Point defects in crystals that contain oxygen: calculated defect formation energy, outward shift of the neighbours and maximum shift of a host atom

Calculated values of the defect formation energy, outward shift of the neighbours and maximum shift of a host atom are reported for 13 point defects in crystals that contain oxygen. MACE 0.3.16 was used throughout, with MACE-MPA-0 as the method.

| crystal | crystal structure | defect | defect formation energy (eV) | mean outward shift of neighbours (Å) | max. shift of a host atom (Å) |
|---|---|---|---|---|---|
| HfSnO4 | P2_1/m | O vacancy (next to 3 Sn), cell of 23 atoms | 3.418 | 0.1 | 0.27 |
| Cd2Sn3O8 | C2/m | Sn-on-Cd antisite, cell of 26 atoms | 0.238 | 0.1 | 0.15 |
| Ba2SrP2O8 | R-3m | Sr-on-Ba antisite, cell of 26 atoms | -0.043 | 0.0 | 0.08 |
| Mg5ZnO6 | C2/m | O vacancy (next to 6 Mg), cell of 23 atoms | 7.450 | 0.0 | 0.02 |
| Sr2CaO3 | P-3m1 | Ca-on-Sr antisite, −2.4% biaxial strain in the (0001) plane, cell of 24 atoms | -0.455 | -0.1 | 0.06 |
| SiO2 | P6_322 | O vacancy (site 2 of 2), cell of 35 atoms | 5.933 | -0.4 | 0.37 |
| Rb3AuO2 | R-3c | Rb vacancy, cell of 23 atoms | 0.871 | 0.2 | 0.72 |
| MgO | Pm-3n | O vacancy, cell of 23 atoms | 0.894 | 0.0 | 0.05 |
| Mg2GeO4 | P-3m1 | Mg vacancy (site 2 of 2), cell of 27 atoms | 9.412 | 0.1 | 0.09 |
| HfTi3O8 | Cm | O vacancy (site 3 of 8), cell of 35 atoms | 4.879 | 0.2 | 0.24 |
| BaSnO3 | cubic perovskite | Ba vacancy, cell of 34 atoms | 7.991 | 0.1 | 0.15 |
| AlGa2InO6 | Cm | O vacancy (next to 2 Al and 1 Ga), cell of 29 atoms | 4.625 | 0.2 | 0.34 |
| HfSiO4 | Cmmm | O vacancy (next to 1 Si), cell of 23 atoms | 6.524 | 0.1 | 0.15 |

No consistent trend linking the defect formation energy to the outward shift of the neighbours can be identified from the values listed.